The table lists the distance to the site's neighbours, density of states near the Fermi level and change in volume per atom of 8 tin-doped crystals, all calculated with PBE in VASP.

| crystal | crystal structure | defect | mean distance to neighbours (Å) | DOS within 0.4 eV of the Fermi level (states/eV per atom) | change in volume (%) |
|---|---|---|---|---|---|
| Ta | bcc | Sn-doped, cell of 32 atoms | 2.943 | 1.2 | 0.5 |
| LiCuOs2O6 | R32 | Sn-doped, cell of 40 atoms | 2.077 | 0.6 | 1.7 |
| TiAs | P6_3/mmc | Sn-doped, cell of 32 atoms | 2.793 | 0.6 | 1.4 |
| Ga3Te4 | Fd-3m | Sn-doped, cell of 28 atoms | 3.066 | 0.4 | 2.0 |
| Mg2Pt | antifluorite | Sn-doped, cell of 24 atoms | 2.705 | 0.4 | 0.9 |
| Al3Ru2 | I4/mmm | Sn-doped, cell of 25 atoms | 2.866 | 0.3 | 1.9 |
| Al6CoRh | P-6m2 | Sn-doped, cell of 32 atoms | 2.568 | 0.3 | 1.9 |
| CoNi3Si8 | Pm-3m | Sn-doped, cell of 24 atoms | 2.468 | 0.2 | 3.8 |

Crystals with a higher density of states near the Fermi level mostly have a smaller change in volume per atom. The tendency fails for Sn-doped LiCuOs2O6 against Sn-doped Mg2Pt: the density of states near the Fermi level of Sn-doped LiCuOs2O6 is higher (0.6 states/eV per atom versus 0.4 states/eV per atom), and still its change in volume per atom is larger (1.7 % versus 0.9 %). We find the highest density of states near the Fermi level for Sn-doped Ta, at 1.2 states/eV per atom, and the lowest density of states near the Fermi level for Sn-doped CoNi3Si8, at 0.2 states/eV per atom.